# Table of mean nearest-neighbour distance and density for crystals of space group C2/m that contain tellurium

Calculations with LDA, carried out in CP2K, yielded the mean nearest-neighbour distance and density of the 8 crystals of space group C2/m that contain tellurium shown in the table.

| crystal | mean nearest-neighbour distance (Å) | density (g/cm³) |
|---|---|---|
| GaIn2Te3 | 2.9791 | 6.93 |
| Sn7TeSe6 | 2.9500 | 6.45 |
| Bi2Sb4Te3Se6 | 2.8749 | 6.99 |
| ZrTiTe4 | 2.7738 | 6.65 |
| Sn2TeSe3 | 2.7378 | 6.35 |
| As2Te2S | 2.6160 | 5.90 |
| As2Te2Se | 2.6123 | 6.33 |
| As4Te3S3 | 2.5732 | 5.43 |

As a rule, crystals whose mean nearest-neighbour distance is larger also have a higher density. The tendency is not followed by GaIn2Te3 and Bi2Sb4Te3Se6. Although the mean nearest-neighbour distance of GaIn2Te3 is larger (2.9791 Å against 2.8749 Å), its density is lower than that of Bi2Sb4Te3Se6 (6.93 g/cm³ against 6.99 g/cm³). The mean density is 5.89 g/cm³ among the 3 crystals that contain arsenic and 6.67 g/cm³ among the others.